For 15 crystals of space group Fm-3m that contain oxygen I calculated the density and lattice parameter a with MACE-MPA-0, using MACE 0.3.16. The results are in the table below. Mean atomic masses are not from the calculations but from the formulas.

```
crystal,density (g/cm³),mean atomic mass (u),a (Å)
La2CoSnO6,7.0,55,8.0499
ScNbPb2O6,7.7,65,8.2260
Sr2ZnOsO6,6.8,53,8.0271
La2ScRuO6,6.6,52,8.0460
Ba2YbRuO6,7.3,64,8.3840
Sr2MgMoO6,5.1,39,8.0022
Sr2NbPbO6,6.0,57,8.5759
Li2TaNbO6,5.1,38,7.9553
Sr2HfFeO6,6.4,51,8.0539
Sr2CuSbO6,5.9,46,8.0029
Sr2NbGaO6,5.6,43,7.9960
Sr2HfTiO6,6.3,50,8.0810
ScMn2SbO6,4.8,37,8.0351
BaSrTi2O6,5.4,42,7.9789
NaLaZr2O6,5.1,44,8.3118
```

Lattice parameter a ranges from 7.9553 Å for Li2TaNbO6 up to 8.5759 Å for Sr2NbPbO6. Sorting by lattice parameter a puts the crystals roughly, but not exactly, in order of rising mean atomic mass.

NaLaZr2O6 does not fit the trend. Compared with Sr2ZnOsO6, its lattice parameter a is larger (8.3118 Å against 8.0271 Å), while its mean atomic mass is lower (44 u against 53 u). Sr2ZnOsO6 and ScMn2SbO6 are close in lattice parameter a, at 8.0271 Å and 8.0351 Å, yet their mean atomic masses are 53 u and 37 u.